### Results for crystals that contain gallium: density, band gap and formation energy

The table lists the density, band gap and formation energy of 14 crystals that contain gallium. All values were calculated with PBEsol in VASP.

```
crystal       structure  density (g/cm³)  band gap (eV)  formation energy (eV/atom)
Lu2AlGaO6          C2/m             8.35          3.599                       -3.08
AlGaIn2O6         P-3m1             6.23          1.678                       -2.10
Al2GaAs2P          Imm2             3.84          1.332                       -0.42
Al3GaIn4P8         P3m1             3.92          1.265                       -0.34
Sr3Ga2O6         I4/mmm             5.56          1.197                       -2.51
Y2Sc2Ga2InN7       Imm2             6.20          1.052                       -1.09
Ga2CdSe4          P-42m             5.32          1.001                       -0.57
Al2GaInSe2S4         Pm             3.65          0.717                       -0.73
Ga5InAs6             Cm             5.36          0.177                       -0.27
AlGa2InAs4         P3m1             5.00          0.000                       -0.28
GaIn5N6           P-4m2             6.82          0.000                       -0.09
Ga2Re          P6_3/mmc            11.40          0.000                        0.33
Th2GaH4          I4/mcm             9.91          0.000                       -0.59
Al3GaSb2As2        P3m1             4.34          0.000                       -0.20
```

The formation energy and the band gap tend to move in opposite directions. Where the formation energy is higher, the band gap is mostly smaller. Al3GaIn4P8 does not fit the pattern when set beside Al2GaInSe2S4. Its formation energy is higher (-0.34 eV/atom against -0.73 eV/atom). Its band gap is larger (1.265 eV against 0.717 eV).

The tendency also fails for Al2GaAs2P and Y2Sc2Ga2InN7. Of the two, Al2GaAs2P has the higher formation energy, -0.42 eV/atom against -1.09 eV/atom. Even so, its band gap of 1.332 eV is larger than the value of 1.052 eV for Y2Sc2Ga2InN7. The 3 crystals that contain oxygen have a mean band gap of 2.158 eV. For the others, the mean is 0.504 eV.

Band gaps calculated with PBEsol are usually smaller than measured ones.